For each of 9 crystals of space group P4/mmm, the file records the volume per atom and density of states near the Fermi level as calculated with SOGGA using VASP 6.6.1.

| crystal | volume per atom (Å³) | DOS within 0.2 eV of the Fermi level (states/eV per atom) |
|---|---|---|
| Al4GaIr5 | 13.355 | 0.34 |
| NbCu6Mo | 12.574 | 0.42 |
| Rh2WMo | 14.252 | 0.47 |
| NbAl6Mo | 15.168 | 0.49 |
| Al4GaCo5 | 11.235 | 0.50 |
| Pt2WMo | 14.879 | 0.83 |
| Ru2WMo | 14.352 | 1.00 |
| NbCo6Mo | 11.367 | 1.03 |
| Nb5Co4W | 14.207 | 1.11 |

There is no discernible trend connecting density of states near the Fermi level with volume per atom in this set. The values of volume per atom span from 11.235 Å³ (Al4GaCo5) up to 15.168 Å³ (NbAl6Mo).